## Crystals of two elements: calculated maximum atomic orbital moments

The following table gives maximum atomic orbital moments for 10 crystals of two elements. The values were obtained with r2SCAN+SOC, as implemented in VASP 6.6.1. The structures used here had been relaxed with r2SCAN in a previous step. Unlike the other columns, the mean atomic mass requires no calculation beyond the formula.

```
crystal,structure,max. orbital moment of an atom (μB),mean atomic mass (u)
TiHg,P4/nmm,0.007,124.23
TiAu,CsCl type,0.026,122.42
CrPd4,I4/m,0.032,95.54
MnIn2,P4/mmm,0.012,94.86
Co4W,I4/m,0.063,83.91
MnGa2,P4/mmm,0.002,64.79
Fe3As,P6_3/mmc,0.057,60.61
FeO,rock salt,0.058,35.92
MnB2,P6/mmm,0.005,25.52
CrB2,P6/mmm,0.010,24.54
```

The maximum atomic orbital moment ranges from 0.002 μB for MnGa2 to 0.063 μB for Co4W. The mean atomic mass does not follow the maximum atomic orbital moment in any clear way here. The 3 crystals that contain manganese have a mean maximum atomic orbital moment of 0.006 μB. For the others, the mean is 0.036 μB.